**A worked example: effective hole mass and minimum direct gap in crystals that contain oxygen**

We calculated the effective hole mass and minimum direct gap of 15 crystals that contain oxygen with AM05, running the calculations in SIESTA 5.4.2. The table gathers the results. Before these calculations, the crystal structures had been relaxed with a different method, PBEsol. Unlike the other values, the mean atomic mass is simply worked out from the formula of each crystal.

```
crystal	hole mass (mₑ)	mean atomic mass (u)	minimum direct gap (eV)
KYHf2O6 (I-42m)	1.211	58.10	4.14
HfSiO4 (P2)	2.232	45.10	4.85
ZrTiPb2O6 (Fm-3m)	0.438	64.95	2.45
TiSnPb2O6 (P4/mmm)	0.474	67.70	1.83
TaVO5 (P2_1/m)	2.497	44.56	1.69
SiGeO4 (P-42_1m)	1.301	27.45	2.63
HfGeO4 (Pmmn)	1.676	52.52	1.08
LiNbO3 (R3c)	1.853	29.57	3.41
HfSi2GeO8 (Imm2)	1.592	36.27	2.51
Si2SnO6 (C2)	2.931	30.10	3.54
MnGeO3 (R-3)	2.341	35.11	1.20
YAuO2 (P6_3/mmc)	0.816	79.47	2.75
TiMnO3 (R-3)	2.274	30.16	1.28
LiTaO3 (R-3c)	1.691	47.18	3.26
ZrSi2O6 (C2)	4.211	27.04	5.50
```

The largest effective hole mass belongs to ZrSi2O6 (4.211 mₑ), the smallest to ZrTiPb2O6 (0.438 mₑ). In this table, mean atomic mass and effective hole mass tend to pull against each other, with a higher mean atomic mass in most cases pairing with a smaller effective hole mass. TaVO5 and SiGeO4 run against this tendency. TaVO5 has the higher mean atomic mass of the two (44.56 u and 27.45 u), while its effective hole mass is larger (2.497 mₑ and 1.301 mₑ). Compare SiGeO4 and ZrSi2O6. Their mean atomic mass is almost identical (27.45 u and 27.04 u), while their effective hole mass differs clearly (1.301 mₑ and 4.211 mₑ). Splitting the table helps here. Crystals that contain titanium, 3 in all, average 1.062 mₑ in effective hole mass, and the rest average 2.029 mₑ.